A comparison of elastic constant C33 and elastic constant C12 among crystals of three elements

This section collects the elastic constant C33 and elastic constant C12 of 11 crystals of three elements. Every value was obtained from SevenNet-l3i5 calculations carried out in SevenNet 0.13.0.

| crystal | structure | C33 (GPa) | C12 (GPa) |
|---|---|---|---|
| MgTiN2 | P6_3/mmc | 445 | 198.8 |
| PtRhRu2 | I4/mmm | 383 | 254.7 |
| MnFeNi | I4mm | 378 | 289.2 |
| FeCoB2 | I-4m2 | 306 | 199.5 |
| NbMnFe4 | P-6m2 | 280 | 60.6 |
| ZnCuO2 | P4/mmm | 203 | 221.5 |
| NiCu2Ir | P4mm | 160 | 85.4 |
| In5Sb4As | R3m | 61 | 30.8 |
| MnCdTe2 | P312 | 61 | 42.3 |
| AlGaBi2 | P3m1 | 56 | 33.7 |
| K3As5O9 | P31m | 28 | 13.7 |

The two ends of the range in elastic constant C12 are marked by MnFeNi, with 289.2 GPa, and by K3As5O9, with 13.7 GPa. The elastic constant C12 and the elastic constant C33 broadly rise together. Where the elastic constant C12 is higher, the elastic constant C33 is usually higher too. The trend does not hold for every pair. For MnFeNi the elastic constant C12 is 289.2 GPa, higher than the 198.8 GPa of MgTiN2, but the elastic constant C33 of MnFeNi is 378 GPa, which is lower than the 445 GPa found for MgTiN2.